Below you will find degree of spin polarisation near the Fermi level, net spin moment per atom and density of states near the Fermi level of 11 crystals of space group Pm-3m that contain nitrogen. The numbers come from PBEsol calculations run in GPAW. Keep in mind that the mean atomic mass is taken from the formula rather than calculated.

| crystal | degree of spin polarisation (%) | net moment per atom (μB) | mean atomic mass (u) | DOS within 0.2 eV of the Fermi level (states/eV per atom) |
|---|---|---|---|---|
| Co4N | 79 | 1.24 | 49.95 | 1.31 |
| Fe3PdN | 56 | 1.59 | 57.59 | 0.88 |
| TiCr3N4 | 52 | 0.90 | 32.49 | 0.76 |
| Fe3ReN | 48 | 0.90 | 73.55 | 1.43 |
| HfCr3N4 | 45 | 1.01 | 48.81 | 0.48 |
| Cr4C3N | 42 | 0.64 | 32.25 | 0.90 |
| TiFe3N | 32 | 0.26 | 45.88 | 0.79 |
| Mn3AlN | 26 | 0.55 | 41.16 | 0.62 |
| Ti3VN4 | 18 | 0.09 | 31.32 | 0.55 |
| Hf3CrN4 | 7 | 0.38 | 80.44 | 0.33 |
| Ti3CrN4 | 4 | 0.29 | 31.45 | 0.39 |

- Sorting by degree of spin polarisation near the Fermi level mostly sorts by net spin moment per atom as well: crystals with a higher degree of spin polarisation near the Fermi level generally show a larger net spin moment per atom.
- Compare TiFe3N with Hf3CrN4: TiFe3N has the higher degree of spin polarisation near the Fermi level, 32 % against 7 %, and still its net spin moment per atom is smaller, 0.26 μB against 0.38 μB.
- Likewise, Ti3VN4 has a higher degree of spin polarisation near the Fermi level than Ti3CrN4 (18 % against 4 %), but a net spin moment per atom that is smaller (0.09 μB against 0.29 μB).
- The highest degree of spin polarisation near the Fermi level in the table belongs to Co4N, at 79 %, and the lowest to Ti3CrN4, at 4 %.